Crystals that contain palladium: degree of spin polarisation near the Fermi level, formation energy and net spin moment per atom

For 6 crystals that contain palladium, the table gives the degree of spin polarisation near the Fermi level, formation energy and net spin moment per atom that VASP yields at the r2SCAN level.

```
crystal,degree of spin polarisation (%),formation energy (eV/atom),net moment per atom (μB)
MnPd2Sn (Heusler),9.26,-0.54,1.099
Co5Pd (P-3m1),65.24,0.05,1.613
Co3Ni3Pd (R3m),71.62,0.06,1.145
CoPdPtRu (Pmmm),6.94,0.07,1.265
CrNiPdPt (P2/m),24.00,-0.05,1.106
V3Pd3Pt2Ge2 (P3m1),37.75,-0.11,0.718
```

CoPdPtRu shows the highest formation energy in the table (0.07 eV/atom), while MnPd2Sn shows the lowest (-0.54 eV/atom). Where the formation energy is higher, the net spin moment per atom is usually larger too. Co3Ni3Pd and Co5Pd run against this tendency: Co3Ni3Pd has the higher formation energy of the two (0.06 eV/atom against 0.05 eV/atom), yet its net spin moment per atom, 1.145 μB, is smaller than that of Co5Pd, 1.613 μB.